Table of volume per atom and density for crystals that contain tin

Using CP2K and LDA, we obtained the volume per atom and density of 13 crystals that contain tin, listed in the table that follows. The mean atomic mass in the table is not a calculated quantity. It follows directly from the chemical formula.

\begin{tabular}{lrrr}
\hline
crystal & volume per atom (Å³) & density (g/cm³) & mean atomic mass (u) \\
\hline
AlCuSnO4 (Imma) & 10.755 & 6.03 & 39.03 \\
Si2GeSn3N8 (Pm) & 13.049 & 5.43 & 42.64 \\
ZrSn2Pb3O9 (Amm2) & 13.587 & 8.92 & 72.95 \\
CuSn3O4 (Amm2) & 16.426 & 6.11 & 60.46 \\
MgSn2PbO4 (I4mm) & 17.179 & 6.44 & 66.62 \\
Sn3PbO4 (Pmm2) & 17.221 & 7.56 & 78.42 \\
MoSnS4 (Cm) & 18.930 & 5.01 & 57.15 \\
Ge2SnPb5C4 (P3m1) & 20.171 & 9.25 & 112.33 \\
Ge2SnAs (Pmm2) & 20.403 & 6.90 & 84.72 \\
SiGe5Sn2 (P3m1) & 24.224 & 5.39 & 78.58 \\
Si3Ge3Sn4 (Imm2) & 25.200 & 5.12 & 77.70 \\
Sn4TeSeS2 (P2/c) & 25.456 & 6.08 & 93.19 \\
LaSn3 (Cu3Au type) & 26.123 & 7.87 & 123.76 \\
\hline
\end{tabular}

Crystals with a larger volume per atom tend to have a higher mean atomic mass as well, though not necessarily without exceptions. The trend does not hold for MoSnS4 and ZrSn2Pb3O9. Although the volume per atom of MoSnS4 is larger (18.930 Å³ versus 13.587 Å³), its mean atomic mass (57.15 u) is lower than that of ZrSn2Pb3O9 (72.95 u). The tendency also fails for Si3Ge3Sn4 compared with Ge2SnPb5C4. The volume per atom of Si3Ge3Sn4 is larger (25.200 Å³ against 20.171 Å³), and yet its mean atomic mass is lower than that of Ge2SnPb5C4 (77.70 u against 112.33 u). The 5 crystals that contain oxygen have a mean volume per atom of 15.034 Å³, compared with 21.694 Å³ for the rest. The volume per atom ranges from 10.755 Å³ for AlCuSnO4 to 26.123 Å³ for LaSn3.